The table lists elastic constant C13, lattice parameter a and Young's modulus for 7 crystals of space group P6_3mc that contain sulfur, calculated with LDA in SIESTA 5.4.2.

```
crystal  C13 (GPa)  a (Å)  Young's modulus (GPa)
ReTeS        41.16  3.233                   95.7
ZnS          52.91  3.742                   92.8
PtS2         31.40  3.534                   86.9
SnS2         20.89  3.668                   69.1
ZnHgS2       52.29  3.935                   58.5
GaInS2       18.60  3.677                   57.0
MgHgS2       45.54  4.085                   42.6
```

MgHgS2 has the largest lattice parameter a, at 4.085 Å. ReTeS has the smallest, at 3.233 Å. Where the lattice parameter a is larger, the Young's modulus is usually lower. The tendency does not hold for ZnS compared with SnS2. With lattice parameter a values of 3.742 Å and 3.668 Å, their Young's moduli are 92.8 GPa and 69.1 GPa, so the Young's modulus of ZnS is higher.